## Calculated lattice parameter a, basal-plane product of resistivity and mean free path and c-axis Drude plasma energy of crystals of space group P4/nmm

The table lists the lattice parameter a, basal-plane product of resistivity and mean free path and c-axis Drude plasma energy of 15 crystals of space group P4/nmm, calculated with PBE in VASP 6.6.1. The column for mean atomic mass is derived from the formula alone.

| crystal | a (Å) | mean atomic mass (u) | basal-plane product of resistivity and mean free path (×10⁻¹⁶ Ω m²) | c-axis Drude plasma energy (eV) |
|---|---|---|---|---|
| TiS | 3.308 | 40 | 7.1 | 1.488 |
| ZrS | 3.607 | 62 | 6.9 | 2.881 |
| AlAg | 2.871 | 67 | 6.6 | 6.953 |
| NiTc | 2.628 | 78 | 4.1 | 5.827 |
| NiPdGe | 3.642 | 79 | 26.5 | 3.080 |
| NiRu | 2.636 | 80 | 4.0 | 5.860 |
| NiPd | 2.707 | 83 | 6.4 | 5.216 |
| CuPd | 2.761 | 85 | 7.6 | 5.734 |
| PdMoGe | 3.798 | 92 | 7.9 | 3.654 |
| AgMo | 3.266 | 102 | 9.3 | 5.269 |
| VW | 3.097 | 117 | 6.1 | 7.142 |
| CuPt | 2.767 | 129 | 6.4 | 4.951 |
| WMo | 3.173 | 140 | 8.1 | 7.218 |
| PtRh | 2.750 | 149 | 4.0 | 6.556 |
| SnPb | 3.496 | 163 | 7.7 | 8.656 |

Where the lattice parameter a is larger, the basal-plane product of resistivity and mean free path is usually larger too. ZrS and WMo do not follow this: ZrS has the larger lattice parameter a (3.607 Å against 3.173 Å), but its basal-plane product of resistivity and mean free path is smaller (6.9 ×10⁻¹⁶ Ω m² against 8.1 ×10⁻¹⁶ Ω m²). Of the entries, 4 contain palladium. Their mean basal-plane product of resistivity and mean free path is 12.1 ×10⁻¹⁶ Ω m², compared with 6.4 ×10⁻¹⁶ Ω m² for the remainder.